Calculated volume per atom and density for crystals that contain titanium

Below you find the volume per atom and density of 9 crystals that contain titanium. None of these values were measured. They were calculated with PBE in SIESTA. The column with the mean atomic mass needs no calculation. You can get it from the formula alone.

```
crystal,volume per atom (Å³),density (g/cm³),mean atomic mass (u)
Ti2Cr6CN3 (C2),10.496,6.088,38
ZrTiN2 (P-6m2),10.964,6.327,42
HfTi2NbO8 (C2/m),11.573,5.920,41
TiSi2 (Cmcm),14.454,3.984,35
Ti3VSi4 (Pm),14.585,4.367,38
TiTaAl4Ni2 (Pmm2),14.663,6.429,57
TiTaSi2Ge2 (F222),15.452,7.706,72
Ti2Al3Ru (I-4m2),15.815,4.860,46
Ti4P2IBr (P-6m2),18.294,5.222,58
```

There is a tendency in the table. Crystals with a higher mean atomic mass generally show a larger volume per atom. It holds for most crystals, but not necessarily for all. The trend has exceptions, and ZrTiN2 and Ti3VSi4 are one example. ZrTiN2 has a higher mean atomic mass than Ti3VSi4 (42 u versus 38 u). Still, the volume per atom of ZrTiN2 is smaller (10.964 Å³ versus 14.585 Å³). Let us start with the volume per atom. Ti4P2IBr has the largest volume per atom in the table, at 18.294 Å³. Ti2Cr6CN3 has the smallest, at 10.496 Å³. Compare TiTaAl4Ni2 and Ti4P2IBr. Their mean atomic mass is almost the same, 57 u and 58 u. Their volume per atom is clearly different, 14.663 Å³ and 18.294 Å³.